**Computed maximum atomic spin moment and maximum gap near the Fermi level for hydrogen interstitials**

Listed below are 6 hydrogen interstitials with their maximum atomic spin moment and maximum gap near the Fermi level, each worked out in GPAW with PBE. The atomic positions and cell shapes were relaxed in advance, using PBEsol.

```
crystal    crystal structure                                                                   defect  max. spin moment of an atom (μB)  max. gap near the Fermi level (eV)
Y2TeO6                   R-3                                         H interstitial, cell of 37 atoms                              0.22                                1.90
ScAl2GaN4                 Pm  H interstitial, +3% biaxial strain in the (010) plane, cell of 33 atoms                              0.28                                2.31
C                   P6_3/mmc                                         H interstitial, cell of 49 atoms                              0.20                                1.46
Hf3TiO8                I-42m                                         H interstitial, cell of 25 atoms                              0.47                                3.36
SiO2                      P1                                         H interstitial, cell of 25 atoms                              0.26                                4.74
TlBr               rock salt                                         H interstitial, cell of 33 atoms                              0.12                                1.59
```

As a rule of thumb, the maximum atomic spin moment tends to be larger where the maximum gap near the Fermi level is larger. There are exceptions. Not all crystals follow this pattern. The maximum gap near the Fermi level is larger for the H interstitial in SiO2 (4.74 eV) than for the H interstitial in ScAl2GaN4 (2.31 eV), whereas the maximum atomic spin moment of the H interstitial in SiO2 (0.26 μB) is smaller than that of the H interstitial in ScAl2GaN4 (0.28 μB).